This table holds calculated values of the volume per atom, band gap and formation energy for 10 crystals that contain oxygen, obtained with PBEsol in VASP. Unlike the other values, the mean atomic mass follows from the formula and requires no calculation.

| crystal | volume per atom (Å³) | band gap (eV) | mean atomic mass (u) | formation energy (eV/atom) |
|---|---|---|---|---|
| BaPtO3 (P6_3mc) | 15.35 | 2.0 | 76.1 | −1.646 |
| Ba2HfTiO6 (P4mm) | 13.61 | 2.4 | 59.7 | −3.353 |
| ZrHf2TiO8 (C222) | 13.27 | 3.0 | 52.0 | −3.477 |
| Sr2SnO4 (Cmce) | 14.83 | 3.0 | 51.1 | −2.507 |
| MgZn4Cd3O8 (R-3m) | 10.97 | 0.2 | 46.9 | −1.393 |
| Cd2SiO4 (spinel) | 11.80 | 1.1 | 45.3 | −1.787 |
| Fe2Sb2O7 (C2/m) | 13.80 | 0.0 | 42.5 | −1.146 |
| ZrTiGe2O8 (P2/m) | 10.52 | 1.2 | 34.4 | −2.500 |
| MnFeO3 (R3c) | 9.47 | 0.0 | 31.8 | −1.451 |
| Na3Cr3GeO8 (P2/m) | 10.67 | 1.5 | 28.4 | −1.954 |

In most cases, a crystal with a larger volume per atom also has a higher mean atomic mass. Sr2SnO4 and Ba2HfTiO6 go against this tendency: Sr2SnO4 has the larger volume per atom (14.83 Å³ against 13.61 Å³), yet its mean atomic mass is lower (51.1 u against 59.7 u). Likewise, Fe2Sb2O7 has a larger volume per atom than ZrHf2TiO8 (13.80 Å³ versus 13.27 Å³) and still has a mean atomic mass that is lower, with 42.5 u against 52.0 u. The volume per atom ranges from 9.47 Å³ for MnFeO3 to 15.35 Å³ for BaPtO3. PBEsol tends to give band gaps below the measured values.